### Table of volume per atom and effective hole mass for crystals that contain nitrogen

For 12 crystals that contain nitrogen, the table gives the volume per atom and effective hole mass as calculated with PBEsol+D3 in SIESTA.

| crystal | structure | volume per atom (Å³) | hole mass (mₑ) |
|---|---|---|---|
| SnH5CI2BrN2 | Pm | 18.32 | 0.16 |
| SnH5CIBr2N2 | Pm | 17.63 | 0.20 |
| AlGa2In3N6 | Cm | 13.24 | 0.21 |
| AlIn2N3 | P3m1 | 13.83 | 0.24 |
| Al6PN5 | Cm | 11.71 | 0.37 |
| AlGa3In2N6 | P31m | 12.47 | 0.38 |
| Al2Ga3InN6 | P31m | 11.61 | 0.49 |
| Ga3AlN4 | P3m1 | 11.12 | 0.52 |
| ZnSiN2 | R3m | 10.33 | 0.62 |
| AlN | NiAs type | 8.45 | 0.68 |
| AlIn2BN4 | I-4 | 11.12 | 1.06 |
| SiBPN4 | R3 | 11.90 | 1.10 |

The effective hole mass tends to fall as the volume per atom rises. Compare SiBPN4 with Ga3AlN4: the volume per atom is 11.90 Å³ and 11.12 Å³, so SiBPN4 has the larger volume per atom. The effective hole mass of SiBPN4 (1.10 mₑ) is nevertheless larger than that of Ga3AlN4 (0.52 mₑ).

Highest value of effective hole mass: SiBPN4, 1.10 mₑ. Lowest value: SnH5CI2BrN2, 0.16 mₑ. With volume per atom values of 11.71 Å³ and 11.90 Å³, Al6PN5 and SiBPN4 are nearly alike in this respect, yet their effective hole mass is 0.37 mₑ and 1.10 mₑ, respectively.